Using VASP with PBE, the volume per atom and net spin moment per atom outside the frozen 4f shells were calculated for each of 11 crystals of space group R3m, and the table records the results.

| crystal | volume per atom (Å³) | net moment per atom, without frozen 4f (μB) |
|---|---|---|
| SmTmFe4Co13 | 12.9 | 1.50 |
| Ho2Fe4Co13 | 12.8 | 1.50 |
| Nd2Co14Sn3 | 14.7 | 1.03 |
| PrSmCo17 | 12.9 | 1.32 |
| PrTmFe4Co13 | 13.0 | 1.50 |
| Nd2Mn4Ni13 | 13.4 | 0.93 |
| Er2Mn13Fe4 | 13.1 | 0.18 |
| ErZr4Fe5Sn5 | 20.8 | 0.67 |
| HoErAl5Co | 18.6 | 0.13 |
| ErHf4Fe5Sn5 | 20.5 | 0.63 |
| Tb13Mg7Co4 | 25.4 | 0.00 |

As a rule, though not without exceptions, the crystals with the larger volume per atom were those with the smaller net spin moment per atom outside the frozen 4f shells. One exception was Nd2Co14Sn3. Its volume per atom of 14.7 Å³ was larger than the 13.1 Å³ of Er2Mn13Fe4, but its net spin moment per atom outside the frozen 4f shells of 1.03 μB was larger than the 0.18 μB of Er2Mn13Fe4.

With a volume per atom of 12.9 Å³, SmTmFe4Co13 was close to Er2Mn13Fe4 at 13.1 Å³. Their net spin moments per atom outside the frozen 4f shells, however, were clearly apart, at 1.50 μB and 0.18 μB. Taking only the 4 crystals that contain erbium, we obtained a mean net spin moment per atom outside the frozen 4f shells of 0.40 μB, compared with 1.11 μB for all others.